Crystals of space group I4/mmm that contain bismuth and their calculated shear modulus and volume per atom

This table holds calculated values of the shear modulus and volume per atom for 9 crystals of space group I4/mmm that contain bismuth, obtained with PET-MAD-S 1.6 in UPET.

| crystal | shear modulus (GPa) | volume per atom (Å³) |
|---|---|---|
| In3Au8Pd4Bi | 18.39 | 18.0 |
| Bi2SeO2 | 29.01 | 18.6 |
| InAu8Pd4Bi3 | 9.95 | 19.0 |
| Bi2TeO2 | 34.36 | 20.3 |
| PtBi2 | 5.19 | 25.7 |
| Ca2Bi | 24.93 | 32.9 |
| Bi2Cl5F | 15.14 | 36.1 |
| SrLaBi | 21.59 | 36.3 |
| BaSrBi | 18.58 | 41.4 |

The shear modulus is highest for Bi2TeO2, at 34.36 GPa, and lowest for PtBi2, at 5.19 GPa. Comparing the volume per atom with the shear modulus, we see no consistent pattern in this table.